**Computed formation energy and mean nearest-neighbour distance in a set of crystals that contain platinum**

Calculations with TPSS in VASP gave the formation energy and mean nearest-neighbour distance of 15 crystals that contain platinum, which are collected in the table.

\begin{tabular}{lrrr}
\hline
crystal & structure & formation energy (eV/atom) & mean nearest-neighbour distance (Å) \\
\hline
K2PtH6 & Fm-3m & -0.3508 & 1.94 \\
Ni3PtSiGe & P3m1 & -0.3988 & 2.37 \\
Ni3PtSiPb & P3m1 & -0.1353 & 2.43 \\
Pt2SiGe & Pmc2\_1 & -0.5370 & 2.45 \\
PdPtSiGe & Pmc2\_1 & -0.5053 & 2.45 \\
Ti2PdPtSi4 & Pm & -0.5058 & 2.47 \\
MnCoPdPt & P4mm & -0.0583 & 2.52 \\
Al4CuPt3 & R3 & -0.8358 & 2.57 \\
PtW3 & Pm-3n & 0.0091 & 2.57 \\
AlPt & P2\_13 & -1.0276 & 2.61 \\
TiAlPtRu & P4mm & -0.8749 & 2.64 \\
Nb3Pt & Pm-3n & -0.3727 & 2.67 \\
LiGaCdPt & F-43m & -0.4717 & 2.74 \\
PtPb & P6/mmm & 0.0075 & 2.90 \\
BaCdPt & P-6m2 & -0.4931 & 3.00 \\
\hline
\end{tabular}

Among these crystals the formation energy is highest for PtW3 (0.0091 eV/atom) and lowest for AlPt (-1.0276 eV/atom). Within this set, the formation energy gives no clear indication of the mean nearest-neighbour distance. Of the crystals listed, 3 contain aluminium. Their mean formation energy is -0.9128 eV/atom, while that of the others is -0.3177 eV/atom.